Calculated maximum gap near the Fermi level and maximum atomic spin moment of point defects in crystals that contain titanium

The table below lists the maximum gap near the Fermi level and maximum atomic spin moment of 9 point defects in crystals that contain titanium. All values were calculated with r2SCAN in VASP 6.6.1.

<table>
<tr><th>crystal</th><th>crystal structure</th><th>defect</th><th>max. gap near the Fermi level (eV)</th><th>max. spin moment of an atom (μB)</th></tr>
<tr><td>Mg2TiGeO6</td><td>R3</td><td>Mg vacancy (site 2 of 2), cell of 39 atoms</td><td>3.6</td><td>0.323</td></tr>
<tr><td>Zr3TiO8</td><td>P-43m</td><td>12.5% N</td><td>2.9</td><td>0.451</td></tr>
<tr><td>BaTiO3</td><td>P4mm</td><td>12.5% Mg</td><td>2.5</td><td>0.212</td></tr>
<tr><td>TiNiO3</td><td>R-3</td><td>25% Cu</td><td>1.5</td><td>1.655</td></tr>
<tr><td>CaTiGeO5</td><td>C2/c</td><td>P-doped, cell of 32 atoms</td><td>1.2</td><td>0.345</td></tr>
<tr><td>TiO2</td><td>P4_2/mnm</td><td>P-doped, cell of 24 atoms</td><td>1.0</td><td>0.375</td></tr>
<tr><td>SrTiO3</td><td>I4/mcm</td><td>Ir-doped, cell of 40 atoms</td><td>1.0</td><td>0.613</td></tr>
<tr><td>TiSiC2</td><td>R3m</td><td>P-doped, cell of 48 atoms</td><td>0.6</td><td>0.143</td></tr>
<tr><td>TiCoSb</td><td>half-Heusler</td><td>F interstitial, cell of 25 atoms</td><td>0.5</td><td>0.885</td></tr>
</table>

The largest maximum gap near the Fermi level in the table belongs to the Mg vacancy in Mg2TiGeO6 (3.6 eV), and the smallest to the F interstitial in TiCoSb (0.5 eV). In this table, the maximum atomic spin moment and the maximum gap near the Fermi level show no clear relation to each other.